Here we look at 9 crystals that contain oxygen. For each one, the table gives the Young's modulus, minimum optical phonon frequency, Debye temperature and mean nearest-neighbour distance, calculated with PET-MAD-S 1.6 using UPET 0.3.1.

| crystal | Young's modulus (GPa) | min. optical phonon at Γ (cm⁻¹) | elastic Debye temperature (K) | mean nearest-neighbour distance (Å) |
|---|---|---|---|---|
| Ta3VO10 (P-4) | 116.4 | 56 | 376.3 | 1.7919 |
| GeO2 (P4_2/mnm) | 364.4 | 170 | 762.0 | 1.8767 |
| IrWO5 (Amm2) | 229.3 | 71 | 458.4 | 1.8805 |
| IrMoO5 (Pmma) | 161.9 | 70 | 414.7 | 1.8846 |
| Zr2N2O (I4/mmm) | 106.5 | 160 | 389.5 | 2.0442 |
| VInS2O2 (Cmmm) | 122.5 | −149 | 417.9 | 2.0624 |
| NbWCO (Pmma) | 228.0 | −216 | 409.4 | 2.1209 |
| NaLiNb2O4 (P-3m1) | 229.0 | 72 | 617.5 | 2.1580 |
| SrHfO3 (cubic perovskite) | 262.8 | −26 | 516.6 | 2.2282 |

The Young's modulus and the Debye temperature tend to go together here. In most cases, a crystal whose Young's modulus is higher also has a Debye temperature that is higher, although there can be exceptions. NbWCO does not follow this pattern. Its Young's modulus of 228.0 GPa is higher than the 122.5 GPa of VInS2O2, yet its Debye temperature, 409.4 K, is lower than that of VInS2O2 (417.9 K).

The Young's modulus spans a range from 106.5 GPa for Zr2N2O up to 364.4 GPa for GeO2. These are the lowest and highest values in the table. NbWCO and NaLiNb2O4 have nearly the same Young's modulus, 228.0 GPa and 229.0 GPa, but their Debye temperature differs clearly: 409.4 K against 617.5 K. In this table, a negative phonon frequency is how an imaginary frequency is written. An imaginary frequency tells us that the structure is not stable in this form.